We calculated the degree of spin polarisation near the Fermi level, density of states near the Fermi level and maximum atomic spin moment of 14 crystals of four elements with r2SCAN, using VASP 6.6.1, and the results are listed below. The geometries come from an earlier relaxation with PBE.

```
crystal             degree of spin polarisation (%)  DOS within 0.2 eV of the Fermi level (states/eV per atom)  max. spin moment of an atom (μB)
MnCoPd3Pt3 (P-4m2)                                9                                                      0.742                               4.1
MnCoNi3Pd3 (Pmm2)                                58                                                      0.661                               4.0
CdFe4PbB4 (Cmmm)                                 43                                                      0.613                               1.8
Mn6GaCdC2 (P4/mmm)                               28                                                      0.556                               3.4
Mn6GaInC2 (P4/mmm)                               24                                                      0.545                               3.2
MnAlInNi (P4/mmm)                                 6                                                      0.451                               3.4
CoNi2Pt3Si3 (P3m1)                               25                                                      0.411                               2.1
NbVWO6 (Cm)                                      41                                                      0.371                               1.8
LaTiAl2O6 (P-3m1)                               100                                                      0.351                               0.9
La2TiMnO6 (P4/mmm)                               23                                                      0.296                               3.8
BaRu2PbO6 (Imm2)                                 85                                                      0.284                               1.4
CrCuWS4 (P2/m)                                   72                                                      0.281                               2.7
TiAg2PbO4 (I-4m2)                                71                                                      0.226                               0.2
Ba2NbRuO6 (P4/mmm)                               73                                                      0.203                               0.9
```

Among these crystals, MnCoPd3Pt3 has the largest maximum atomic spin moment (4.1 μB) and TiAg2PbO4 the smallest (0.2 μB). On the whole, a larger maximum atomic spin moment goes with a lower degree of spin polarisation near the Fermi level in this table. Expect some exceptions. Not every pair follows this. For MnCoNi3Pd3 the maximum atomic spin moment is 4.0 μB and the degree of spin polarisation near the Fermi level is 58 %. For Mn6GaInC2 they are 3.2 μB and 24 %. So the larger maximum atomic spin moment here comes with the higher degree of spin polarisation near the Fermi level. A further counterexample: BaRu2PbO6 has a larger maximum atomic spin moment than TiAg2PbO4 (1.4 μB and 0.2 μB), yet the degree of spin polarisation near the Fermi level of BaRu2PbO6 is higher, at 85 % against 71 % for TiAg2PbO4. The 6 crystals that contain manganese have a mean maximum atomic spin moment of 3.6 μB. For the others the mean is 1.5 μB.